Each row of the table corresponds to one of 11 crystals of space group Cm that contain nitrogen and gives its band gap and effective hole mass. The values were calculated with GLLB-SC using GPAW. Structural relaxation was done in a separate, earlier step with PBEsol, and the values here were computed on the resulting structures.

| crystal | band gap (eV) | hole mass (mₑ) |
|---|---|---|
| AlB3N4 | 7.24 | 1.3 |
| Al3BN4 | 6.06 | 0.8 |
| As2PN5 | 3.35 | 1.6 |
| AlGaIn2N4 | 1.44 | 0.4 |
| AsP2N5 | 4.26 | 1.2 |
| GaAlN2 | 4.66 | 0.7 |
| B2PN | 1.44 | 0.4 |
| YSc2GaN4 | 2.16 | 0.6 |
| Ga5InN6 | 2.36 | 0.6 |
| ZrGePb2N4 | 3.19 | 1.0 |
| Al2GaN3 | 5.24 | 0.8 |

Across the table, crystals with a larger band gap tend to have a larger effective hole mass as well, although the trend is not strict. One departure from this trend is Al3BN4: its band gap of 6.06 eV is larger than that of As2PN5 (3.35 eV), yet its effective hole mass, 0.8 mₑ, is smaller than the 1.6 mₑ of As2PN5. Another case of this kind involves GaAlN2 and ZrGePb2N4. With 4.66 eV, the band gap of GaAlN2 is larger than the 3.19 eV found for ZrGePb2N4, and yet the effective hole mass of GaAlN2 (0.7 mₑ) is smaller than that of ZrGePb2N4 (1.0 mₑ). For the 5 crystals that contain gallium, the mean effective hole mass comes to 0.6 mₑ, against 1.1 mₑ for the other entries.